Computed outward shift of the neighbours, density of states near the Fermi level and defect formation energy of point defects in crystals that contain platinum

The following table presents the outward shift of the neighbours, density of states near the Fermi level and defect formation energy of 15 point defects in crystals that contain platinum, as calculated with PBEsol using the unnamed code.

\begin{tabular}{lrrrrr}
\hline
crystal & crystal structure & defect & mean outward shift of neighbours (Å) & DOS within 0.4 eV of the Fermi level (states/eV per atom) & defect formation energy (eV) \\
\hline
ZnAgPt2 & Pmmm & Zn-on-Pt antisite, +1\% biaxial strain in the (100) plane, cell of 32 atoms & -0.02 & 0.34 & -0.5 \\
PdPtGe & Pm & Pt-on-Pd antisite (site 3 of 3), cell of 27 atoms & 0.00 & 0.22 & 0.2 \\
Ti2Al2Cu2PtIr & P-4m2 & Cu vacancy (site 1 of 2), cell of 31 atoms & -0.07 & 0.58 & 0.3 \\
La8Pt5Ir & I-4 & Pt-on-La antisite (next to 3 Pt), cell of 28 atoms & -0.71 & 0.74 & 0.8 \\
Pt5Rh3 & I4/mmm & Rh vacancy (next to 10 Pt and 2 Rh), cell of 31 atoms & -0.04 & 1.55 & 1.0 \\
Ta8Pt & I4/mmm & Pt-on-Ta antisite (8-fold site), cell of 27 atoms & 0.01 & 0.83 & 1.2 \\
Pt2Sn3 & P6\_3/mmc & Sn vacancy (6-fold site), cell of 29 atoms & 0.15 & 0.38 & 1.3 \\
Pt4Os & R-3m & Os vacancy, cell of 34 atoms & -0.01 & 1.14 & 1.4 \\
MnNi9Pt2 & Cmmm & Ni vacancy (site 1 of 4), cell of 23 atoms & -0.02 & 1.36 & 1.6 \\
Ni2Pt2SiGe3 & Pm & Pt vacancy (next to 4 Ge, 4 Ni and 2 Si), cell of 31 atoms & -0.11 & 0.33 & 1.7 \\
PdPt7Si7Ge & Pm & Pt vacancy (site 1 of 7), cell of 31 atoms & -0.11 & 0.26 & 2.1 \\
Ga7Pt3 & Im-3m & Pt vacancy, cell of 39 atoms & -0.11 & 0.23 & 2.4 \\
SrPtSb & P-6m2 & Sb vacancy, +0.75\% biaxial strain in the (0001) plane, cell of 23 atoms & 0.19 & 0.53 & 3.0 \\
NiPtSi2 & Pmc2\_1 & Si-on-Ni antisite, cell of 32 atoms & 0.05 & 0.30 & 3.0 \\
Zr3TiPt4Si4 & Pm & Zr vacancy (next to 6 Pt, 5 Si and 4 Zr), cell of 23 atoms & -0.03 & 0.51 & 4.1 \\
\hline
\end{tabular}

The values of the outward shift of the neighbours span the interval between -0.71 Å, found for the Pt-on-La antisite in La8Pt5Ir, and 0.19 Å, found for the Sb vacancy in SrPtSb. In the present set, the defect formation energy offers no clear indication of the outward shift of the neighbours.